For 12 crystals of space group Fd-3m we have calculated the mean nearest-neighbour distance, minimum optical phonon frequency and maximum zone-centre phonon frequency without LO shift with PBEsol, using VASP, and the results are collected in the following table. We should add that the mean atomic mass does not come from the calculations, since it is fixed by the chemical formula alone.

```
crystal,mean atomic mass (u),mean nearest-neighbour distance (Å),min. optical phonon at Γ (cm⁻¹),"max. phonon at Γ, no LO shift (cm⁻¹)"
NbW,138.4,2.7736,172.07,254.86
Pd,106.4,2.6808,-61.13,359.68
ZnAg,86.6,2.7136,116.35,166.38
AlCd,69.7,2.9502,96.48,163.54
AlAg,67.4,2.7880,110.23,231.78
AlTlO2,65.8,2.1286,-181.67,960.46
LiCd,59.7,2.8630,119.62,334.59
Co,58.9,2.3940,39.22,468.62
Sn3N4,58.9,2.1225,99.96,715.36
Ge3N4,39.1,1.9243,150.22,825.80
TiS2,37.3,2.4050,70.51,381.17
LiAl,17.0,2.7409,272.62,368.31
```

The mean nearest-neighbour distance is largest for AlCd, where it reaches 2.9502 Å, and smallest for Ge3N4, where it comes to 1.9243 Å. We can see a general tendency here: where the maximum zone-centre phonon frequency without LO shift is higher, the mean nearest-neighbour distance is mostly smaller. The tendency does not hold for LiCd and ZnAg. With a higher maximum zone-centre phonon frequency without LO shift (334.59 cm⁻¹ against 166.38 cm⁻¹), LiCd still has a larger mean nearest-neighbour distance (2.8630 Å against 2.7136 Å). A negative phonon frequency in this table is the conventional way of writing an imaginary one, so its presence indicates that the structure, as given, is not stable.